## Crystals that contain palladium, calculated density of states near the Fermi level and Fermi velocity

Below are the density of states near the Fermi level and Fermi velocity of 13 crystals that contain palladium, as calculated using SCAN in VASP. Before these calculations, all structures had been relaxed using PBE. The mean atomic mass column comes from the formula alone and involves no calculation.

| crystal | DOS within 0.2 eV of the Fermi level (states/eV per atom) | mean atomic mass (u) | mean Fermi velocity (×10⁵ m/s) |
|---|---|---|---|
| Ni2PdPt (I4/mmm) | 1.02 | 104.7 | 3.50 |
| PdGe (zinc blende) | 0.47 | 89.5 | 9.16 |
| NiPd (WC type) | 1.11 | 82.6 | 2.82 |
| La2ZnPd (P4/mmm) | 0.79 | 112.4 | 4.43 |
| Fe2PdPt (P4/mmm) | 0.61 | 103.3 | 4.92 |
| MnNi2Pd (I4/mmm) | 0.93 | 69.7 | 2.70 |
| CoNi2Pd (I4/mmm) | 1.18 | 70.7 | 2.89 |
| PdIr2 (I4/mmm) | 1.20 | 163.6 | 4.12 |
| Fe2CoPd (P4/mmm) | 0.44 | 69.3 | 4.65 |
| AuPd3 (R-3m) | 1.57 | 129.1 | 2.71 |
| YbPdBi (half-Heusler) | 0.73 | 162.8 | 4.53 |
| PdGe (NiAs type) | 0.38 | 89.5 | 8.77 |
| NiPd (R-3m) | 1.29 | 82.6 | 3.03 |

For Fermi velocity, the extremes are PdGe (zinc blende) at 9.16 ×10⁵ m/s and MnNi2Pd at 2.70 ×10⁵ m/s, the former being the highest and the latter the lowest in the table. Broadly, Fermi velocity and density of states near the Fermi level move in opposite directions: where the Fermi velocity is higher, the density of states near the Fermi level is usually lower. This does not hold for every pair. PdIr2 has the higher Fermi velocity (4.12 ×10⁵ m/s against 2.70 ×10⁵ m/s for MnNi2Pd), yet its density of states near the Fermi level is higher: 1.20 states/eV per atom against 0.93 states/eV per atom. Another exception concerns NiPd (R-3m) and NiPd (WC type). Although NiPd (R-3m) has the higher Fermi velocity of the two, 3.03 ×10⁵ m/s as opposed to 2.82 ×10⁵ m/s, its density of states near the Fermi level of 1.29 states/eV per atom is higher than the 1.11 states/eV per atom found for NiPd (WC type). A similar Fermi velocity does not guarantee a similar density of states near the Fermi level. MnNi2Pd (2.70 ×10⁵ m/s) and AuPd3 (2.71 ×10⁵ m/s) have densities of states near the Fermi level of 0.93 states/eV per atom and 1.57 states/eV per atom respectively. Splitting the table, the 5 crystals that contain nickel give a mean Fermi velocity of 2.99 ×10⁵ m/s and the others 5.41 ×10⁵ m/s.